**Data set: net spin moments per atom of crystals that contain zirconium**

We calculate the net spin moments per atom of 10 crystals that contain zirconium with r2SCAN, running VASP 6.6.1, and collect the results in this table. Before these calculations, we relax all crystal structures with PBEsol. The calculations do not produce the mean atomic mass. We compute it from the formula.

```
crystal                mean atomic mass (u)  net moment per atom (μB)
ZrCoSb (half-Heusler)                    91                       0.4
ZrGa2Fe2 (I4/mmm)                        68                       0.9
ZrHf2Cr3N6 (Amm2)                        57                       0.7
ZrMnSi2 (Pmn2_1)                         51                       0.5
KLaZrRuO6 (F-43m)                        47                       0.2
Sr2ZrRuO6 (C2/m)                         46                       0.2
ZrHfV2O8 (Pm)                            42                       0.2
ZrMnO3 (R-3)                             39                       0.0
ZrTi2NbO8 (I-4m2)                        34                       0.1
ZrCo2SnH6 (Amm2)                         33                       0.3
```

ZrGa2Fe2 has the largest net spin moment per atom in the table, at 0.9 μB, and ZrMnO3 has the smallest, at 0.0 μB. The net spin moment per atom and the mean atomic mass tend to rise together: a larger net spin moment per atom usually comes with a higher mean atomic mass. The tendency does not hold for ZrHf2Cr3N6 and ZrCoSb. Although ZrHf2Cr3N6 has a larger net spin moment per atom (0.7 μB, against 0.4 μB for ZrCoSb), its mean atomic mass of 57 u is lower than the 91 u of ZrCoSb.